Mean nearest-neighbour distance, electron affinity, band gap and ionisation energy of single layers

Listed here are 16 single layers together with their mean nearest-neighbour distance, electron affinity, band gap and ionisation energy. The calculations used rSCAN as implemented in VASP 6.6.1.

```
crystal	mean nearest-neighbour distance (Å)	electron affinity (eV)	band gap (eV)	ionisation energy (eV)
AlSb	2.553	4.010	1.210	5.2
MoSe2	2.530	4.081	1.529	5.6
WSe2	2.534	3.722	1.644	5.4
WMoSe2S2	2.444	4.062	1.677	5.7
WMoS4	2.403	4.283	1.781	6.1
AlAs	2.340	3.488	1.975	5.5
InS	2.525	3.701	2.309	6.0
CuI	2.649	2.384	2.593	5.0
AlP	2.258	2.828	2.771	5.6
PbI2	3.258	3.862	2.879	6.7
AlN	1.791	2.216	3.402	5.6
Mg2Br3Cl	2.586	2.854	4.244	7.1
MgBr2	2.614	2.867	4.303	7.2
Mg2BrCl3	2.475	2.684	4.346	7.0
BN	1.442	0.873	5.214	6.1
ZnCl2	2.460	2.888	5.356	8.2
```

Crystals with a larger band gap mostly have a smaller electron affinity. The trend does not hold for ZnCl2 and CuI. Although the band gap of ZnCl2 is larger (5.356 eV versus 2.593 eV), its electron affinity is larger (2.888 eV versus 2.384 eV).